**Mean nearest-neighbour distance and formation energy of crystals that contain germanium**

The following values of the mean nearest-neighbour distance and formation energy refer to 13 crystals that contain germanium and were obtained from r2SCAN calculations performed with VASP 6.6.1.

```
crystal	mean nearest-neighbour distance (Å)	formation energy (eV/atom)
CsGeBrCl2 (Cm)	2.705	-1.4675
Fe2Ge3 (P-4c2)	2.305	0.1320
Si4Ge4SnC (Cm)	2.239	0.2029
Cu3AgGe2S6 (P1)	2.262	-0.3776
SiGe (C2/c)	2.378	0.1892
SiGeO4 (Fmmm)	1.642	-2.3405
GeS (zinc blende)	2.617	0.1610
HfTiSi2Ge2 (P2)	2.597	-0.4275
GeSnCO (P3m1)	2.106	0.1285
TaMo2Si5Ge (Cm)	2.619	-0.3463
ZrTiSi3Ge (C2)	2.618	-0.4609
La2GePbO6 (P4/mmm)	2.161	-2.0994
ZrSi5Ge3C3 (P3m1)	2.088	0.1901
```

Of all entries, the formation energy is highest for Si4Ge4SnC and lowest for SiGeO4, the values being 0.2029 eV/atom and -2.3405 eV/atom respectively. Comparing the mean nearest-neighbour distance with the formation energy across the table reveals no evident trend.